# Mean nearest-neighbour distance, formation energy and density of crystals of space group Pm

The mean nearest-neighbour distance, formation energy and density of 10 crystals of space group Pm are given in the table. All of them were obtained from calculations with r2SCAN in GPAW 26.7.0.

```
crystal      mean nearest-neighbour distance (Å)  formation energy (eV/atom)  density (g/cm³)
Ta2WCN2                                   2.0756                     −0.7690           14.350
HfTa2NbV2C4                               2.1396                     −0.6589           10.613
Ta2W2Si5Ge3                               2.6640                     −0.1981           10.326
In3Ag3BiSb                                2.8345                      0.0449            8.429
Ni3IrSi3Ge                                2.3130                     −0.4706            8.411
NbMoCN                                    2.1739                     −0.5816            8.406
HfWO5                                     1.8821                     −2.8117            8.164
Mo2SiGe3                                  2.5669                     −0.2266            7.924
Ti2PdPtSi4                                2.4384                     −0.4867            7.147
Cd8Te5Se3                                 2.7196                     −0.6197            5.658
```

In3Ag3BiSb has the highest formation energy in the table, at 0.0449 eV/atom. The lowest formation energy belongs to HfWO5, at −2.8117 eV/atom. There is a tendency for a higher formation energy to go with a larger mean nearest-neighbour distance. It is a tendency, not a strict rule. An example that does not fit is Ni3IrSi3Ge, whose formation energy of −0.4706 eV/atom is higher than the −0.6197 eV/atom of Cd8Te5Se3, while its mean nearest-neighbour distance, at 2.3130 Å, is smaller than the 2.7196 Å of Cd8Te5Se3. Averaged over the 3 crystals that contain tungsten, the formation energy is −1.2596 eV/atom. For the remaining crystals the mean is −0.4285 eV/atom.